## Band gap and volume per atom of crystals that contain hafnium

Table lists 13 crystals that contain hafnium with band gap and volume per atom, calculated with r2SCAN+D3(BJ) in the unnamed plane-wave code.

```
crystal     structure  band gap (eV)  volume per atom (Å³)
HfN         rock salt            0.0                 11.48
Hf3VN4          Pm-3m            0.0                 11.09
Hf4Te7S          P3m1            0.0                 30.05
Hf4Te5S3           Cm            0.0                 28.19
HfTe2       CdI2 type            0.0                 30.81
HfVN2          P4/mmm            0.0                 10.22
HfV3N4          Pm-3m            0.0                  9.41
Hf2TeS3         P-3m1            0.4                 24.99
HfSe2       CdI2 type            0.8                 25.23
Hf2Sn2SeS7       P3m1            1.0                 23.10
HfS2        CdI2 type            1.3                 22.35
HfSiO4       I4_1/amd            6.0                 10.71
Li2HfF6         P-31m            8.3                 10.71
```

Range of volume per atom: from 9.41 Å³ for HfV3N4 to 30.81 Å³ for HfTe2. Band gap versus volume per atom: no discernible pattern. Mean volume per atom: 28.51 Å³ for the 4 crystals that contain tellurium, 14.92 Å³ for the others.